## Calculated density and volume per atom for a set of crystals of space group P-6m2

For 15 crystals of space group P-6m2, the density and volume per atom given here were obtained from calculations with LDA, performed in VASP.

<table>
<tr><th>crystal</th><th>density (g/cm³)</th><th>volume per atom (Å³)</th></tr>
<tr><td>CaSnH4</td><td>4.421</td><td>10.19</td></tr>
<tr><td>NbWS4</td><td>6.331</td><td>17.70</td></tr>
<tr><td>Cr4MoN5</td><td>7.610</td><td>8.16</td></tr>
<tr><td>Rh3Ir</td><td>15.442</td><td>13.47</td></tr>
<tr><td>AgAu2Pt</td><td>18.104</td><td>15.98</td></tr>
<tr><td>TaSeS</td><td>8.197</td><td>19.72</td></tr>
<tr><td>Sc2AlBi3</td><td>7.894</td><td>26.08</td></tr>
<tr><td>TiIn2CoO6</td><td>6.449</td><td>11.13</td></tr>
<tr><td>Y4As2Se3</td><td>5.261</td><td>26.03</td></tr>
<tr><td>Al6CuRu</td><td>4.560</td><td>14.86</td></tr>
<tr><td>Al6CoCu</td><td>4.175</td><td>14.14</td></tr>
<tr><td>MnRu3B2C2</td><td>9.088</td><td>9.22</td></tr>
<tr><td>Na2Hg2SeC</td><td>7.156</td><td>20.81</td></tr>
<tr><td>Cd3BiSbAs2</td><td>6.013</td><td>32.26</td></tr>
<tr><td>InSe</td><td>5.769</td><td>27.89</td></tr>
</table>

No evident connection between the density and the volume per atom can be discerned in these data. The density of a crystal equals its mean atomic mass divided by its volume per atom. With the mass in u and the volume in Å³, multiplication by 1.6605 gives the density in g/cm³.

It is known that LDA commonly underestimates volumes by a small margin and correspondingly overestimates densities.